## Table of density of states near the Fermi level and defect formation energy for fluorine interstitials

The following table reports calculated density of states near the Fermi level and defect formation energy for 11 fluorine interstitials. The calculations were made with PBE+D3(BJ), and VASP 6.6.1 was used throughout.

```
crystal	crystal structure	defect	DOS within 0.4 eV of the Fermi level (states/eV per atom)	defect formation energy (eV)
Hg2Sb2Te5	P-3m1	F interstitial, cell of 37 atoms	0.343	-1.626
Ge	diamond	F interstitial, cell of 33 atoms	0.114	-1.813
PtTeSe	P3m1	F interstitial, cell of 28 atoms	0.290	-0.480
VS2	P6_3/mmc	F interstitial, cell of 25 atoms	0.463	-1.250
TaSnSe4	P-3m1	F interstitial, cell of 25 atoms	0.286	-1.583
HfTe2	CdI2 type	F interstitial, cell of 28 atoms	0.282	-2.035
PtSe2	CdI2 type	F interstitial, cell of 28 atoms	0.234	0.046
TiSe2	CdI2 type	F interstitial, cell of 28 atoms	0.316	-0.912
In2BiSb	P4mm	F interstitial, cell of 33 atoms	0.306	-2.209
NbMoSe2S2	P3m1	F interstitial, −0.8% biaxial strain in the (0001) plane, cell of 25 atoms	0.211	-0.420
Hf2Te2SeS	P3m1	F interstitial, cell of 25 atoms	0.191	-2.692
```

Of the crystals in the table, the F interstitial in PtSe2 has the highest defect formation energy, at 0.046 eV, and the F interstitial in Hf2Te2SeS the lowest, at -2.692 eV. No clear relation between the defect formation energy and the density of states near the Fermi level can be discerned in this table. A mean defect formation energy of -1.007 eV is found for the 6 crystals that contain selenium, and one of -1.787 eV for all other crystals in the table. The defects are neutral, and their energies refer to atoms exchanged with the pure elements.